# A table of calculated volume per atom and shear modulus for crystals of space group Fm-3m

Using the unnamed code and r2SCAN, we determined the volume per atom and shear modulus of 10 crystals of space group Fm-3m. The table summarizes these results.

```
crystal     volume per atom (Å³)  shear modulus (GPa)
Ba2TaAlO6                 12.674               104.93
BaLaZr2O6                 14.606                56.72
Cu6PdPt                   12.439                55.72
SrMnF6                    18.646                19.86
K2InAgCl6                 27.843                10.29
Cs2InSbBr6                39.744                 8.00
Rb2SeBr6                  33.383                 7.59
Cs2InBiBr6                41.159                 7.13
Cs2SeBr6                  35.791                 6.78
Cs2ScInBr6                38.479                 6.53
```

A larger volume per atom was, as a rule, accompanied by a lower shear modulus. The comparison of Cs2InSbBr6 with Cs2SeBr6 ran counter to this: a volume per atom of 39.744 Å³ against 35.791 Å³ came with a shear modulus of 8.00 GPa against 6.78 GPa, so the shear modulus of Cs2InSbBr6 was higher.

The trend was likewise not followed by Cs2InBiBr6 relative to Cs2ScInBr6. The volume per atom was 41.159 Å³ for Cs2InBiBr6 and 38.479 Å³ for Cs2ScInBr6, while the shear modulus was 7.13 GPa for Cs2InBiBr6 and 6.53 GPa for Cs2ScInBr6, so a larger volume per atom was paired with a shear modulus that was higher. Grouping the crystals showed a mean shear modulus of 7.21 GPa for the 5 that contain bromine, against 49.50 GPa for all others.